What follows is a table of 7 crystals of space group P3m1 with their effective hole mass and band gap, each value calculated with TPSS in Quantum ESPRESSO 7.5. The geometries come from an earlier relaxation with r2SCAN, not from these calculations.

<table>
<tr><th>crystal</th><th>hole mass (mₑ)</th><th>band gap (eV)</th></tr>
<tr><td>Al2BN3</td><td>0.8</td><td>4.5</td></tr>
<tr><td>ZnCd2HgS4</td><td>0.3</td><td>0.8</td></tr>
<tr><td>NaAgBr2</td><td>1.1</td><td>1.9</td></tr>
<tr><td>Al2BP3</td><td>0.4</td><td>1.1</td></tr>
<tr><td>Al3P2N</td><td>0.4</td><td>0.4</td></tr>
<tr><td>B2PN</td><td>0.3</td><td>0.6</td></tr>
<tr><td>TiSiC2</td><td>0.4</td><td>1.1</td></tr>
</table>

The band gap and the effective hole mass broadly go together here, so that a larger band gap usually comes with a larger effective hole mass. ZnCd2HgS4 and Al3P2N go against the trend. With a band gap of 0.8 eV, ZnCd2HgS4 lies above Al3P2N at 0.4 eV, while its effective hole mass is smaller, at 0.3 mₑ against 0.4 mₑ. The band gap ranges from 0.4 eV for Al3P2N up to 4.5 eV for Al2BN3. The mean band gap is 0.7 eV for the 3 crystals that contain phosphorus and 2.1 eV for all the others.